**Calculated volume per atom, band gap and density for crystals of space group I4_1/amd**

We calculated the volume per atom, band gap and density of 16 crystals of space group I4_1/amd with PBE, using the unnamed code. The results are shown in the table below. The mean atomic mass in the table comes from the formula of each crystal, not from the calculations.

| crystal | volume per atom (Å³) | mean atomic mass (u) | band gap (eV) | density (g/cm³) |
|---|---|---|---|---|
| Tl2Ru | 25.351 | 170 | 0.000 | 11.13 |
| LiSbSe2 | 23.426 | 72 | 0.000 | 5.08 |
| BaSrAg4As4 | 23.365 | 96 | 0.000 | 6.79 |
| CaMnS2 | 20.111 | 40 | 0.916 | 3.29 |
| CaFe2S4 | 18.505 | 40 | 0.000 | 3.59 |
| NaLaO2 | 16.727 | 48 | 3.114 | 4.81 |
| DyAgO2 | 14.821 | 76 | 0.000 | 8.47 |
| NaGdO2 | 14.536 | 53 | 3.115 | 6.06 |
| LuAgO2 | 14.151 | 79 | 0.000 | 9.24 |
| CeSiO4 | 13.017 | 39 | 1.480 | 4.94 |
| LuPO4 | 11.836 | 45 | 5.825 | 6.31 |
| TiO2 | 11.666 | 27 | 2.125 | 3.79 |
| ZrSiO4 | 11.191 | 31 | 4.592 | 4.53 |
| SnSiO4 | 10.988 | 35 | 1.959 | 5.31 |
| VO2 | 10.983 | 28 | 0.000 | 4.18 |
| SiGeO4 | 9.540 | 27 | 1.799 | 4.78 |

The density and the mean atomic mass tend to go together here. In most cases, a crystal whose density is higher also has a mean atomic mass that is higher, although there can be exceptions. One exception is given by SiGeO4 and CaMnS2, with values of density of 4.78 g/cm³ and 3.29 g/cm³ and values of mean atomic mass of 27 u and 40 u. Here the crystal with the higher density, SiGeO4, has the lower mean atomic mass. At first it may seem odd that CaMnS2 is less dense than SiGeO4 while having heavier atoms. The explanation lies in the space each atom occupies: 20.111 Å³ in CaMnS2 against 9.540 Å³ in SiGeO4. Since density is mean atomic mass over volume per atom, this is enough to make CaMnS2 the less dense crystal. Likewise, LuPO4 and LiSbSe2 do not fit the tendency. The density of LuPO4 (6.31 g/cm³) is higher than that of LiSbSe2 (5.08 g/cm³), while the mean atomic mass of LuPO4 (45 u) is lower than the mean atomic mass of LiSbSe2 (72 u). Why is LiSbSe2 the less dense of the two, even though its atoms are heavier? The answer is the room they take up. The volume per atom is 23.426 Å³ for LiSbSe2, against 11.836 Å³ for LuPO4. Density is the mean atomic mass divided by the volume per atom, so the extra room more than makes up for the heavier atoms. The 3 crystals that contain silver have a mean density of 8.17 g/cm³, while the rest have a mean of 5.22 g/cm³.

It is good to know that PBE tends to give band gaps smaller than those found by measurement.